Computed values of mean nearest-neighbour distance, maximum atomic spin moment and surface energy across films with (10-10) faces

This section reports calculated mean nearest-neighbour distance, maximum atomic spin moment and surface energy for 10 films with (10-10) faces. All values were obtained with PBEsol as implemented in the unnamed plane-wave code.

```
crystal          crystal structure    film  mean nearest-neighbour distance (Å)  max. spin moment of an atom (μB)  surface energy (J/m²)
TiCoGe(10-10)                P-62m  21.1 Å                               2.4287                              0.88                  2.676
NiPd(10-10)                   R-3m   4.6 Å                               2.4272                              0.94                  2.038
MgCo2(10-10)              P6_3/mmc   4.1 Å                               2.4109                              1.64                  1.851
Co(10-10)                      hcp   6.4 Å                               2.3996                              1.82                  2.713
FeSn(10-10)                 P6/mmm  12.0 Å                               2.5728                              2.12                  1.351
CrAg2O2(10-10)               P-3m1   5.0 Å                               2.0092                              2.15                  1.129
CrF3(10-10)                   R-3c   7.1 Å                               1.8333                              2.36                  1.164
MnPdGe(10-10)                P-62m   4.1 Å                               2.5423                              3.73                  1.548
EuIn2Bi2(10-10)              P-3m1   9.2 Å                               3.0515                              6.82                  0.545
GdMgGa(10-10)                P-62m   6.3 Å                               2.8228                              7.09                  1.322
```

A higher surface energy mostly goes together with a smaller maximum atomic spin moment in this table. The tendency does not hold for Co(10-10) and NiPd(10-10): with 2.713 J/m² the surface energy of Co(10-10) is higher than the 2.038 J/m² of NiPd(10-10), while the maximum atomic spin moment of Co(10-10), 1.82 μB, is larger than that of NiPd(10-10), 0.94 μB.

The mean surface energy is 2.413 J/m² for the 3 crystals that contain cobalt and 1.300 J/m² for all other crystals in the table. No crystal in the table exceeds the surface energy of Co(10-10), which is 2.713 J/m², and none falls below that of EuIn2Bi2(10-10), which is 0.545 J/m².